Here is what I got for 9 films that contain tungsten. The table lists their density of states near the Fermi level, work function and surface energy, all calculated with PBEsol in VASP 6.6.1.

| crystal | crystal structure | film | DOS within 0.2 eV of the Fermi level (states/eV per atom) | work function (eV) | surface energy (J/m²) |
|---|---|---|---|---|---|
| TaWC(11-20) | P3m1 | 9.2 Å | 0.668 | 4.07 | 3.843 |
| Ta2WN3(10-10) | P-62m | 4.5 Å | 0.650 | 4.51 | 3.144 |
| Nb2WMo(010) | Cmmm | 9.1 Å | 0.920 | 4.64 | 2.818 |
| TiWSi4(010) | Amm2 | 8.4 Å | 0.607 | 4.67 | 2.020 |
| Ta2NbWMo2(010) | Cmm2 | 4.6 Å | 1.259 | 4.67 | 2.856 |
| TiW3(010) | Cmmm | 4.5 Å | 1.439 | 4.69 | 3.193 |
| VWGe4(110) | C2/m | 9.1 Å | 0.605 | 4.86 | 1.824 |
| WSiO4(100) | Cmmm | 9.5 Å | 0.114 | 5.35 | 1.773 |
| CuWO4(010) | P2/c | 5.5 Å | 0.247 | 6.67 | 0.325 |

Crystals with a higher surface energy mostly have a smaller work function, though not in every case. One case that doesn't fit is TiW3(010) compared with Nb2WMo(010). The surface energy of TiW3(010) is 3.193 J/m² and that of Nb2WMo(010) is 2.818 J/m², but the work function of TiW3(010) (4.69 eV) is larger than the 4.64 eV of Nb2WMo(010). I get a mean surface energy of 3.281 J/m² for the 3 crystals that contain tantalum and 1.992 J/m² for all others. I get the highest surface energy for TaWC(11-20), 3.843 J/m², and the lowest surface energy for CuWO4(010), 0.325 J/m².